## Calculated densities of states near the Fermi level of crystals that contain bismuth

For 18 crystals that contain bismuth, the densities of states near the Fermi level listed here come from calculations with r2SCAN, carried out in VASP 6.6.1. All values refer to crystal structures that were relaxed beforehand with PBEsol. The mean atomic mass shown alongside follows from the formula alone and is not a calculated result.

| crystal | structure | DOS within 0.2 eV of the Fermi level (states/eV per atom) | mean atomic mass (u) |
|---|---|---|---|
| Bi4S3 | R-3m | 0.15 | 133.2 |
| BaBiO3 | Fm-3m | 0.10 | 78.9 |
| TiSn2BiO6 | Fm-3m | 0.19 | 59.0 |
| TiBiO3 | cubic perovskite | 0.46 | 61.0 |
| AuBiSeO | R3m | 0.10 | 125.2 |
| Bi3Sb2Te5 | R-3m | 0.54 | 150.8 |
| AuBiTeSe | R3m | 0.27 | 153.1 |
| Ca2TiBiO6 | Fm-3m | 0.18 | 43.3 |
| Co2BiP | P-6m2 | 0.39 | 89.5 |
| Al2InBi3 | P6/mmm | 0.46 | 132.6 |
| SrSnBi2O6 | Fm-3m | 0.15 | 72.0 |
| RuBiO3 | R3c | 0.57 | 71.6 |
| TiBiO3 | R3m | 0.60 | 61.0 |
| BiP3Te4Se2 | Imm2 | 0.51 | 97.0 |
| LuBi | rock salt | 0.12 | 192.0 |
| SiPbBi2 | P3m1 | 0.24 | 163.3 |
| BiFeO3 | R3c | 0.30 | 62.6 |
| Ni4Bi3Sb | P-6m2 | 0.58 | 122.9 |

No consistent relation between the density of states near the Fermi level and the mean atomic mass emerges from these values.